Calculated mean nearest-neighbour distance and formation energy of crystals that contain copper

For this screening we calculated the mean nearest-neighbour distance and formation energy of 10 crystals that contain copper using r2SCAN as implemented in VASP 6.6.1, and the results are collected in the table.

| crystal | structure | mean nearest-neighbour distance (Å) | formation energy (eV/atom) |
|---|---|---|---|
| MgCuO2 | P2_1/m | 1.989 | −1.8032 |
| GaCuSeO | P3m1 | 2.036 | −0.6847 |
| AlNiCu | I4mm | 2.454 | −0.3574 |
| RbCu4S3 | P4/mmm | 2.456 | −0.5387 |
| TiNbCu6 | Pmm2 | 2.523 | −0.0031 |
| Al2Cu | CdI2 type | 2.554 | −0.0991 |
| LaAl8Cu4 | I4/mmm | 2.634 | −0.3362 |
| CuAgHgSnTe4 | I-4 | 2.662 | −0.1905 |
| Nb2Cu3Ag | P3m1 | 2.671 | 0.2374 |
| RbCu4Te3 | P4/mmm | 2.740 | −0.3253 |

The mean nearest-neighbour distance spans from 1.989 Å for MgCuO2 up to 2.740 Å for RbCu4Te3. The formation energy and the mean nearest-neighbour distance follow each other fairly well. A higher formation energy usually means a larger mean nearest-neighbour distance. Not every crystal fits, though. TiNbCu6 has a formation energy of −0.0031 eV/atom against −0.3253 eV/atom for RbCu4Te3, but its mean nearest-neighbour distance, at 2.523 Å, is smaller than the 2.740 Å of RbCu4Te3.